Minimum optical phonon frequency and volume per atom of crystals of space group P4/mmm

Below are 12 crystals of space group P4/mmm. For each one, the table shows the minimum optical phonon frequency and volume per atom that come out of our SevenNet-0 calculations in SevenNet.

| crystal | min. optical phonon at Γ (cm⁻¹) | volume per atom (Å³) |
|---|---|---|
| TiAlRu2 | 102 | 14.191 |
| Ba2ScBiO6 | 70 | 15.541 |
| Ag6AuPd | 57 | 17.715 |
| Mn5Ni4Pt | 47 | 13.037 |
| KLaHf2O6 | −53 | 14.046 |
| KGeI2Br | −127 | 38.727 |
| Li2TiWO6 | −174 | 11.719 |
| K2NbSbO6 | −175 | 13.268 |
| TaNb2VN4 | −203 | 10.518 |
| HfMoN2 | −243 | 10.973 |
| Li2TaNbO6 | −259 | 12.586 |
| FeRuBi2O6 | −270 | 12.482 |

Of all these crystals, TaNb2VN4 shows the smallest volume per atom at 10.518 Å³, while KGeI2Br reaches 38.727 Å³, the largest volume per atom here. Minimum optical phonon frequency and volume per atom tend to move together here: a higher minimum optical phonon frequency usually comes with a larger volume per atom. One exception shows up with TiAlRu2 and KGeI2Br: TiAlRu2 has the higher minimum optical phonon frequency (102 cm⁻¹ against −127 cm⁻¹), and still its volume per atom is smaller, 14.191 Å³ against 38.727 Å³. Averaging the volume per atom over the 3 crystals that contain potassium gives 22.014 Å³. Over the remaining crystals it gives 13.196 Å³. The table lists the phonon frequencies, and a minus sign marks an imaginary one. Any imaginary frequency tells us this form of the structure is unstable.